### Crystals that contain nitrogen, maximum atomic spin moments

This table holds the calculated maximum atomic spin moments of 17 crystals that contain nitrogen. The calculations were done in Quantum ESPRESSO 7.5 at the LDA level. All calculations start from structures relaxed beforehand with PBEsol. The mean atomic mass is taken from the formula of each crystal rather than from the calculations.

| crystal | structure | mean atomic mass (u) | max. spin moment of an atom (μB) |
|---|---|---|---|
| NiCN2 | Cmcm | 24.7 | 0.669 |
| TiCrCN | Cm | 31.5 | 1.259 |
| TiVCrN3 | P-3m1 | 32.1 | 0.000 |
| CrN | I4/mmm | 33.0 | 1.690 |
| TiNbCrN3 | P-3m1 | 39.1 | 1.749 |
| NbCr2N3 | Immm | 39.8 | 1.842 |
| Mn2Co2N | Cmmm | 48.3 | 1.956 |
| ZrTiMo2N4 | P3m1 | 48.4 | 0.000 |
| Mn2GaNiN | P4/mmm | 50.5 | 1.263 |
| TiCrWN3 | P-3m1 | 54.3 | 1.587 |
| Ba3Sr3V2N6 | P-6 | 61.5 | 0.116 |
| Ba3Sr3Mn2N6 | P-6 | 62.1 | 0.823 |
| Ba3Sr3Co2N6 | P-6 | 62.6 | 0.448 |
| TaCrN2 | P-6 | 65.2 | 1.149 |
| Ti2Ta3N5 | P-6m2 | 70.9 | 0.000 |
| Ba3FeN3 | P6_3/m | 72.8 | 1.259 |
| Mn3PtN | R-3m | 74.8 | 1.420 |

Knowing the mean atomic mass of a crystal here does not tell you much about its maximum atomic spin moment.